# Crystals that contain aluminium and their calculated volume per atom, band gap and density

Calculated values of the volume per atom, band gap and density are reported for 12 crystals that contain aluminium. VASP 6.6.1 was used throughout, with PBE as the method.

```
crystal              volume per atom (Å³)  band gap (eV)  density (g/cm³)
AlFe2BiO6 (R3)                     11.268           0.54             6.54
AlPO4 (P2_1)                       16.224           5.48             2.08
AlGaPN (Pmc2_1)                    15.409           0.71             3.82
Al2GaBN4 (Fmm2)                     9.639           2.86             4.10
Ga3AlAs4 (R3m)                     23.686           0.42             4.70
Cr6AlSi (Pm-3)                     11.781           0.00             6.47
NbAlMo2 (Heusler)                  16.081           0.00             8.05
Y3Al2BN6 (P3m1)                    13.795           1.66             4.17
AlGa2InSbAs3 (P3m1)                26.752           0.00             4.87
Zn6Al3GaO12 (Pm)                   11.076           1.44             5.01
TaAlN2 (P-3m1)                      9.800           0.00             9.99
AlIn2Sb2As (Pm)                    31.936           0.00             4.98
```

A mean band gap of 2.49 eV is obtained for the 3 crystals that contain oxygen, and one of 0.63 eV for the remaining crystals. A tendency for the band gap to be smaller in crystals whose density is higher can be seen in the table. Contrary to this tendency, AlFe2BiO6 has a higher density than AlGa2InSbAs3 (6.54 g/cm³ against 4.87 g/cm³), while its band gap is larger (0.54 eV against 0.00 eV).